The transverse speed of sound and longitudinal speed of sound of crystals of space group C2

The following table gives calculated values for 12 crystals of space group C2: the transverse speed of sound and longitudinal speed of sound, obtained with PET-MAD-S 1.6 in UPET 0.3.1.

```
crystal,transverse speed of sound (km/s),longitudinal speed of sound (km/s)
Cd2Sn2BiSb3,1.724,3.266
Ga3In2As5,2.509,4.390
La2TaNbS8,2.405,4.726
Ga2In4Sb3As3,2.167,3.902
GaIn3Cd2S8,1.961,3.666
Ga3In2As2N3,2.995,5.419
Ga4N3F3,3.418,6.411
Zn2Ga3InTe8,1.934,3.257
Ga4P3F3,2.606,4.726
In2Ag2TeS3,1.542,3.531
CuAg5As2S8,1.652,3.936
Ga4As3F3,2.244,4.013
```

As a tendency, a higher longitudinal speed of sound goes with a higher transverse speed of sound. A few crystals may depart from it. The trend does not hold for In2Ag2TeS3 and Zn2Ga3InTe8. Although In2Ag2TeS3 has the higher longitudinal speed of sound, 3.531 km/s compared with 3.257 km/s, its transverse speed of sound of 1.542 km/s is lower than that of Zn2Ga3InTe8, 1.934 km/s.

CuAg5As2S8 and GaIn3Cd2S8 also go against the tendency. The longitudinal speed of sound of CuAg5As2S8 is higher, 3.936 km/s compared with 3.666 km/s, but its transverse speed of sound is lower, with 1.652 km/s against 1.961 km/s for GaIn3Cd2S8. Averaged over the 3 crystals that contain fluorine, the longitudinal speed of sound comes to 5.050 km/s, compared with 4.010 km/s for the rest.